The following table gives the effective electron mass and lattice parameter a of 9 crystals of space group P-43m that contain germanium. Every value in it was calculated with PBEsol in the unnamed plane-wave code.

| crystal | electron mass (mₑ) | a (Å) |
|---|---|---|
| Zr4PdPt3Ge4 | 0.92 | 6.1234 |
| Ti4Pt4Si3Ge | 0.54 | 5.8605 |
| Ti4NiPt3Ge4 | 1.23 | 5.8441 |
| Zr3TiNi4Ge4 | 0.71 | 5.7687 |
| Ti4Ni3PtGe4 | 0.78 | 5.6831 |
| ZrTi3Ni4Ge4 | 0.83 | 5.6551 |
| Si3Ge5 | 0.10 | 5.5722 |
| Ge3C5 | 0.35 | 4.3241 |
| GeC7 | 0.43 | 3.8396 |

Where the effective electron mass is larger, the lattice parameter a is mostly larger as well. I would point to ZrTi3Ni4Ge4 and Ti4Pt4Si3Ge as a case that goes against this. Although ZrTi3Ni4Ge4 has the larger effective electron mass (0.83 mₑ, compared with 0.54 mₑ), its lattice parameter a (5.6551 Å) is smaller than that of Ti4Pt4Si3Ge (5.8605 Å). I find the largest effective electron mass for Ti4NiPt3Ge4, at 1.23 mₑ, and the smallest for Si3Ge5, at 0.10 mₑ.